For 7 point defects in crystals that contain cobalt, the density of states near the Fermi level and defect formation energy were calculated with r2SCAN using GPAW, and the results are gathered in the following table.

```
crystal   crystal structure                                             defect  DOS within 0.4 eV of the Fermi level (states/eV per atom)  defect formation energy (eV)
CoNiSi4                R-3m                Co-on-Ni antisite, cell of 24 atoms                                                       0.22                          -0.1
CoIrSi4              P4/mmm                  Co interstitial, cell of 25 atoms                                                       0.28                           0.2
CoNi3Si8               Pmmm                  Ni interstitial, cell of 25 atoms                                                       0.18                           1.1
AlCo              CsCl type                       Co vacancy, cell of 31 atoms                                                       0.36                           1.3
TiAl5Co              P4/mmm                       Ti vacancy, cell of 27 atoms                                                       0.36                           1.6
LiCoAs               P4/nmm                As-on-Co antisite, cell of 24 atoms                                                       0.53                           1.8
Al5Co2             P6_3/mmc  Al-on-Co antisite (6-fold site), cell of 28 atoms                                                       0.30                           4.2
```

Of all the crystals listed, the As-on-Co antisite in LiCoAs shows the highest density of states near the Fermi level (0.53 states/eV per atom), while the lowest density of states near the Fermi level belongs to the Ni interstitial in CoNi3Si8 (0.18 states/eV per atom). On the whole, crystals with a higher defect formation energy also tend to have a higher density of states near the Fermi level, although the tendency is not without exceptions. The Al-on-Co antisite in Al5Co2 runs against this tendency: its defect formation energy of 4.2 eV is higher than that of the Co vacancy in AlCo (1.3 eV), yet its density of states near the Fermi level, 0.30 states/eV per atom, is lower than the 0.36 states/eV per atom found for the Co vacancy in AlCo. Taken as a group, the 3 crystals that contain silicon show a mean density of states near the Fermi level of 0.23 states/eV per atom, compared with 0.39 states/eV per atom for the others.

Here the defects carry no charge, and their energies are defined with respect to atoms exchanged with the pure elements.